Below are work function, surface energy and mean nearest-neighbour distance for 19 films with (0001) faces, as obtained from calculations with PBE in VASP 6.6.1.

```
crystal         crystal structure    film  work function (eV)  surface energy (J/m²)  mean nearest-neighbour distance (Å)
Pt2Rh(0001)             CdI2 type  20.4 Å                5.55                  1.326                                2.741
Pd(0001)                      hcp  18.5 Å                5.30                  1.247                                2.768
Fe2Ni9Pt(0001)              P-3m1   6.2 Å                5.05                  2.092                                2.519
Te(0001)                   P3_221  17.9 Å                5.00                  0.409                                2.869
Co(0001)                      hcp  18.1 Å                4.93                  2.124                                2.446
HfNi3(0001)              P6_3/mmc   8.6 Å                4.75                  2.017                                2.547
GaCu3(0001)              P6_3/mmc   6.4 Å                4.71                  1.070                                2.616
Cu(0001)                 P6_3/mmc   6.3 Å                4.71                  1.306                                2.544
Mn3Ge(0001)              P6_3/mmc   6.3 Å                4.51                  1.828                                2.509
Ti(0001)                      hcp   9.3 Å                4.44                  1.959                                2.738
Ag(0001)                      hcp  12.0 Å                4.41                  0.749                                2.921
Hf(0001)                      hcp  12.6 Å                4.39                  1.720                                3.033
Al3Cu2(0001)                P-3m1  20.2 Å                4.34                  1.119                                2.497
WSi2(0001)                 P6_222   6.6 Å                4.32                  1.987                                2.534
Ga3Ni2(0001)                P-3m1   9.9 Å                4.27                  1.336                                2.446
Al3Ni2(0001)                P-3m1  19.6 Å                4.24                  1.670                                2.439
Zr(0001)                      hcp  12.9 Å                4.21                  1.574                                3.087
W3Mo(0001)                   R-3m   5.5 Å                4.13                  3.429                                2.555
MgCd3(0001)              P6_3/mmc  12.6 Å                3.99                  0.343                                3.149
```

The work function ranges from 3.99 eV for MgCd3(0001) to 5.55 eV for Pt2Rh(0001). Work function and mean nearest-neighbour distance show no consistent connection in these data. The work function of Al3Ni2(0001) (4.24 eV) is close to that of Zr(0001) (4.21 eV), while their mean nearest-neighbour distances are 2.439 Å and 3.087 Å.